# Calculated formation energy, minimum optical phonon frequency and mean nearest-neighbour distance of crystals of space group R3m

This table holds the formation energy, minimum optical phonon frequency and mean nearest-neighbour distance of 8 crystals of space group R3m. All values were computed in UPET at the PET-MAD-S 1.6+D3(BJ) level.

```
crystal      formation energy (eV/atom)  min. optical phonon at Γ (cm⁻¹)  mean nearest-neighbour distance (Å)
Sn2AsP                          -0.0114                               39                                 2.57
AlIn4Sb2P3                      -0.2792                               31                                 2.54
GaAgTeS                         -0.4224                               41                                 2.39
In2AsP                          -0.3595                               46                                 2.57
GaS                             -0.8475                               74                                 2.33
Ga2SeS                          -0.7565                               65                                 2.39
BiPTe2Se                        -0.0717                              -29                                 2.86
BiSb3Te3Se3                     -0.2553                               18                                 2.94
```

Of the crystals in the table, GaS has the highest minimum optical phonon frequency, 74 cm⁻¹, and BiPTe2Se the lowest, -29 cm⁻¹. Sorting by minimum optical phonon frequency roughly sorts by formation energy as well, but in the opposite direction. This does not hold for Sn2AsP against BiSb3Te3Se3. With 39 cm⁻¹ its minimum optical phonon frequency is higher than the 18 cm⁻¹ of BiSb3Te3Se3, but its formation energy is higher: -0.0114 eV/atom compared with -0.2553 eV/atom. Split by whether they contain tellurium, the crystals give mean minimum optical phonon frequencies of 10 cm⁻¹ (the 3 that do) and 51 cm⁻¹ (the rest). A few words on reading the phonon table: any frequency listed as negative is really imaginary, and an imaginary mode shows that the structure is not stable in this form. These calculations say nothing about whether each crystal can be made, and some of them exist only on paper.